We start from a table of 7 crystals with the wurtzite structure. The columns give the lattice parameter a and minimum direct gap, which were obtained from optB88-vdW calculations run in CP2K.

```
crystal,a (Å),minimum direct gap (eV)
CdSe,4.390,0.4
AlSb,4.389,1.1
GaP,3.893,1.2
SnC,3.616,1.2
AlN,3.116,4.3
SiC,3.088,4.4
CuH,2.869,1.7
```

The largest lattice parameter a in the table belongs to CdSe (4.390 Å). The smallest belongs to CuH (2.869 Å). As a rule, a larger minimum direct gap tends to come with a smaller lattice parameter a in this table, though not in every case. A departure from this is found for AlN and CuH. Although the minimum direct gap of AlN is larger (4.3 eV versus 1.7 eV), its lattice parameter a is larger (3.116 Å versus 2.869 Å).